For 10 crystals of space group Cmmm that contain nickel, I calculated shear modulus, formation energy and bulk modulus with PET-OMat-S in UPET, and the table collects them.

```json
[
  {"crystal": "Y2MgNiAg", "shear modulus (GPa)": 21, "formation energy (eV/atom)": -0.3711, "bulk modulus (GPa)": 60},
  {"crystal": "Y2MgNiCu", "shear modulus (GPa)": 26, "formation energy (eV/atom)": -0.3362, "bulk modulus (GPa)": 63},
  {"crystal": "Y2MgNiAu", "shear modulus (GPa)": 25, "formation energy (eV/atom)": -0.5905, "bulk modulus (GPa)": 69},
  {"crystal": "Al14NiPt", "shear modulus (GPa)": 32, "formation energy (eV/atom)": -0.1739, "bulk modulus (GPa)": 96},
  {"crystal": "TiNi2PtSi8", "shear modulus (GPa)": 48, "formation energy (eV/atom)": -0.2843, "bulk modulus (GPa)": 131},
  {"crystal": "Ni3PdSi8", "shear modulus (GPa)": 23, "formation energy (eV/atom)": -0.2980, "bulk modulus (GPa)": 137},
  {"crystal": "Fe5Ni", "shear modulus (GPa)": 68, "formation energy (eV/atom)": 0.0173, "bulk modulus (GPa)": 146},
  {"crystal": "Mn3Co2Ni", "shear modulus (GPa)": 81, "formation energy (eV/atom)": -0.0643, "bulk modulus (GPa)": 161},
  {"crystal": "CrNi5", "shear modulus (GPa)": 97, "formation energy (eV/atom)": -0.0069, "bulk modulus (GPa)": 191},
  {"crystal": "Ni9PdPt2", "shear modulus (GPa)": 86, "formation energy (eV/atom)": -0.0423, "bulk modulus (GPa)": 200}
]
```

Crystals with a higher bulk modulus mostly have a higher shear modulus as well, though not in every case. Ni3PdSi8 goes against this: its bulk modulus is higher than that of Y2MgNiCu (137 GPa against 63 GPa), yet its shear modulus is lower, 23 GPa against 26 GPa. CrNi5 has the highest shear modulus here (97 GPa), and Y2MgNiAg the lowest (21 GPa). Going down the group in Y2MgNiCu 26 GPa, Y2MgNiAg 21 GPa, Y2MgNiAu 25 GPa, the shear modulus doesn't change in one direction all the way. Mean shear modulus: 24 GPa for the 3 crystals that contain yttrium, 62 GPa for all the others.